Crystals that contain fluorine compared by formation energy, volume per atom, electronic permittivity and maximum zone-centre phonon frequency without LO shift

Below are 12 crystals that contain fluorine with their formation energy, volume per atom, electronic permittivity and maximum zone-centre phonon frequency without LO shift, all calculated with PBEsol using VASP.

| crystal | formation energy (eV/atom) | volume per atom (Å³) | electronic relative permittivity | max. phonon at Γ, no LO shift (cm⁻¹) |
|---|---|---|---|---|
| BaAgTeF (P4/nmm) | -2.00 | 23.8 | 6.6 | 237.89 |
| SnF2 (P4_12_12) | -2.26 | 17.4 | 3.7 | 413.40 |
| CsAgF2 (P4/mmm) | -1.57 | 20.7 | 3.2 | 288.96 |
| GeF2 (P4_12_12) | -2.08 | 15.9 | 3.2 | 494.17 |
| MgHF (half-Heusler) | -1.76 | 9.6 | 2.9 | 1012.42 |
| ScNbF8 (Amm2) | -3.37 | 11.9 | 2.8 | 718.93 |
| Mg2SnF6 (P-62m) | -2.98 | 13.5 | 2.6 | 455.03 |
| LiPF4 (P-43m) | -2.08 | 13.5 | 2.5 | 536.65 |
| CsHClF (Ima2) | -1.86 | 24.0 | 2.4 | 2365.45 |
| NaBiF6 (R-3) | -2.17 | 16.5 | 2.1 | 542.99 |
| NaSbF6 (Fm-3m) | -2.54 | 18.4 | 1.7 | 649.03 |
| KHF2 (R-3m) | -2.33 | 17.0 | 1.7 | 1652.45 |

Crystals with a higher maximum zone-centre phonon frequency without LO shift mostly have a lower electronic permittivity. An exception: MgHF has a higher maximum zone-centre phonon frequency without LO shift than LiPF4 (1012.42 cm⁻¹ against 536.65 cm⁻¹), and still its electronic permittivity of 2.9 is higher than that of LiPF4, 2.5.